## On the mean nearest-neighbour distance, density of states near the Fermi level and Fermi velocity of crystals of the CsCl type

Calculations with r2SCAN in GPAW yield the mean nearest-neighbour distance, density of states near the Fermi level and Fermi velocity for 9 crystals of the CsCl type. These values make up the table.

<table>
<tr><th>crystal</th><th>mean nearest-neighbour distance (Å)</th><th>DOS within 0.2 eV of the Fermi level (states/eV per atom)</th><th>mean Fermi velocity (×10⁵ m/s)</th></tr>
<tr><td>MgIn</td><td>3.091</td><td>0.38</td><td>14.5</td></tr>
<tr><td>GeSe</td><td>2.989</td><td>0.56</td><td>7.5</td></tr>
<tr><td>NbAg</td><td>2.851</td><td>0.72</td><td>3.5</td></tr>
<tr><td>ZrCu</td><td>2.819</td><td>1.39</td><td>2.9</td></tr>
<tr><td>NbMo</td><td>2.789</td><td>0.57</td><td>8.6</td></tr>
<tr><td>AgPt</td><td>2.768</td><td>1.09</td><td>3.3</td></tr>
<tr><td>ZnAl</td><td>2.721</td><td>0.33</td><td>17.3</td></tr>
<tr><td>ZnPd</td><td>2.633</td><td>0.40</td><td>7.0</td></tr>
<tr><td>NiGe</td><td>2.541</td><td>0.44</td><td>7.2</td></tr>
</table>

Among these crystals, MgIn reaches the largest mean nearest-neighbour distance. The crystal with the smallest mean nearest-neighbour distance is NiGe. Sorting the crystals by density of states near the Fermi level leaves their mean nearest-neighbour distances without a recognizable pattern.